### Results for crystals that contain niobium: onset of strong absorption, minimum direct gap and volume per atom

Calculations with r2SCAN in VASP were made for 12 crystals that contain niobium, and the onset of strong absorption, minimum direct gap and volume per atom obtained from them are listed below.

| crystal | structure | onset of absorption above 10 per μm (eV) | minimum direct gap (eV) | volume per atom (Å³) |
|---|---|---|---|---|
| Li3NbO4 | I-43m | 4.9 | 4.46 | 9.21 |
| Sc2TaNbO8 | P2 | 4.5 | 4.15 | 11.71 |
| TaNbIn2O8 | P2 | 4.4 | 4.06 | 12.14 |
| TaNbAl2O8 | P2 | 4.2 | 4.03 | 10.04 |
| KNbO3 | R3m | 3.7 | 3.64 | 13.01 |
| LiNbO3 | P4mm | 4.2 | 3.11 | 12.53 |
| Rb2KNb3O9 | P3m1 | 3.8 | 3.10 | 13.47 |
| NaNbO3 | P4mm | 3.9 | 3.06 | 12.45 |
| CaNbVO6 | Cm | 3.1 | 2.89 | 13.00 |
| NbTlF8 | Amm2 | 4.6 | 2.88 | 13.45 |
| K2TaNbO6 | R3m | 3.5 | 2.57 | 12.87 |
| Nb2MoO8 | Cmm2 | 2.9 | 2.04 | 14.00 |

The minimum direct gap and the onset of strong absorption went largely together: a larger minimum direct gap usually came with a higher onset of strong absorption. This did not hold for KNbO3 and NbTlF8. The minimum direct gap of KNbO3 was larger (3.64 eV against 2.88 eV), while its onset of strong absorption was lower (3.7 eV against 4.6 eV).